## Density of states near the Fermi level and change in volume per atom of point defects in crystals that contain silicon

The table lists the density of states near the Fermi level and change in volume per atom of 8 point defects in crystals that contain silicon. All values were calculated with r2SCAN in GPAW.

| crystal | crystal structure | defect | DOS within 0.4 eV of the Fermi level (states/eV per atom) | change in volume (%) |
|---|---|---|---|---|
| Si7Ge | R-3m | Mg-doped, cell of 32 atoms | 0.462 | 2.1 |
| WMoSi3Ge | P4mm | 16.7% Zn, +2% biaxial strain in the (001) plane | 0.354 | 1.7 |
| Pt4Si3Ge | P2_1/m | 12.5% Ag | 0.276 | 1.6 |
| Pt3IrSi4 | Pm | 25% Ga | 0.172 | 1.6 |
| Si3GeSnC3 | Pm | 8.33% B | 0.059 | 0.7 |
| TiVSi4 | P2_1/m | 12.5% Zn | 0.320 | 0.5 |
| TiSiGe | Imm2 | 20% Al | 0.508 | 0.3 |
| BaSi2 | CdI2 type | 25% Sc | 0.295 | −7.0 |

The largest change in volume per atom belongs to Mg-doped Si7Ge (2.1 %). The smallest change in volume per atom belongs to BaSi2 with 25% Sc (−7.0 %). In this table, the density of states near the Fermi level says little about the change in volume per atom. Mean change in volume per atom: 1.3 % for the 5 crystals that contain germanium, −1.6 % for the others.